### Electron affinity, minimum direct gap and energy above the bulk, calculated for sheets that contain hydrogen

We calculated electron affinity, minimum direct gap and energy above the bulk for 8 sheets that contain hydrogen with r2SCAN+D3(BJ), running GPAW. The values follow.

| crystal | form | electron affinity (eV) | minimum direct gap (eV) | energy above the bulk (J/m²) |
|---|---|---|---|---|
| AlHO2 | 2 layers | 0.7 | 5.23 | 1.03 |
| ScHO2 | 2 layers | 0.7 | 4.96 | 0.89 |
| MgCdH4O4 | single layer | 1.2 | 3.33 | 0.60 |
| ZnCdH4O4 | single layer | 1.5 | 2.87 | 0.59 |
| CdH2O2 | single layer | 1.8 | 2.90 | 0.58 |
| SnH4N2F2 | 2 layers | 2.1 | 4.11 | 0.52 |
| CaH2O2 | 2 layers | 0.7 | 4.51 | 0.51 |
| SiH | 5 layers | 3.0 | 2.38 | 0.17 |

AlHO2 has the largest minimum direct gap in the table, 5.23 eV. The smallest belongs to SiH, with 2.38 eV. Electron affinity and minimum direct gap tend to move in opposite directions in this table. The tendency fails for SnH4N2F2 and ZnCdH4O4: electron affinity 2.1 eV against 1.5 eV, minimum direct gap 4.11 eV against 2.87 eV. The crystal with the larger electron affinity, SnH4N2F2, has the larger minimum direct gap. For the 3 crystals that contain cadmium, the minimum direct gap averages 3.03 eV. The remaining crystals average 4.24 eV.